# Computed values for films with (100) faces: work function and surface energy

Using PBEsol as implemented in VASP 6.6.1, the work function and surface energy were computed for 15 films with (100) faces. The table summarizes these values.

```
crystal          crystal structure    film  work function (eV)  surface energy (J/m²)
IrRe3(100)                  I4/mmm   5.8 Å               5.082                   4.06
AlWMo(100)                    I4mm   4.8 Å               4.046                   3.14
RhW(100)                      Pmma  11.0 Å               4.991                   2.85
Zr2Hf2CuAu(100)               C2/m  16.9 Å               3.933                   2.49
Hf2Mo2CN(100)                 Cmmm  13.9 Å               3.728                   2.34
NdRh2Si2(100)               I4/mmm   6.1 Å               4.106                   2.04
YCo2Ge2(100)                I4/mmm   7.8 Å               4.299                   1.99
TiVSi2Ge2(100)                  C2   4.2 Å               4.449                   1.61
YVAl6(100)                    I4mm   4.0 Å               3.877                   1.57
ZrSiTe(100)                 P4/nmm  14.9 Å               4.219                   1.55
Ca2Au2Pb(100)               P4/mbm   4.0 Å               3.373                   0.89
Al2Ga(100)                    C2/m   7.0 Å               3.941                   0.71
BaIn4(100)                  I4/mmm   4.9 Å               3.769                   0.62
Si2Ge2SnC(100)               I-4m2   7.3 Å               4.833                   0.51
AuBiTe4(100)                  P2/m  11.7 Å               4.941                   0.24
```

Among the crystals in the table, IrRe3(100) has the largest work function, at 5.082 eV, and Ca2Au2Pb(100) the smallest, at 3.373 eV. In this table, the work function and the surface energy show no clear relation to each other. A similar work function does not guarantee a similar surface energy. For Hf2Mo2CN(100) the two values are 3.728 eV and 2.34 J/m², and for BaIn4(100) they are 3.769 eV and 0.62 J/m².